Calculated density of states near the Fermi level, lattice parameter a and Fermi velocity for crystals of space group P6/mmm

Below are 7 crystals of space group P6/mmm. Their density of states near the Fermi level, lattice parameter a and Fermi velocity come from PBE+rVV10L calculations carried out in VASP 6.6.1.

| crystal | DOS within 0.2 eV of the Fermi level (states/eV per atom) | a (Å) | mean Fermi velocity (×10⁵ m/s) |
|---|---|---|---|
| Ti | 0.978 | 4.56 | 2.165 |
| SrGa2 | 0.466 | 4.35 | 5.204 |
| LaGa2 | 0.535 | 4.32 | 4.697 |
| YB2 | 0.323 | 3.29 | 6.088 |
| LuB2 | 0.287 | 3.23 | 6.894 |
| TaB2 | 0.336 | 3.10 | 8.643 |
| MoB2 | 0.497 | 3.03 | 6.427 |

Of all entries, TaB2 has the highest Fermi velocity (8.643 ×10⁵ m/s) and Ti has the lowest (2.165 ×10⁵ m/s). A higher Fermi velocity tends to go with a smaller lattice parameter a in this table. For SrGa2 and LaGa2, the Fermi velocity is 5.204 ×10⁵ m/s and 4.697 ×10⁵ m/s, and the lattice parameter a is 4.35 Å and 4.32 Å. Here the crystal with the higher Fermi velocity has the larger lattice parameter a, against the tendency.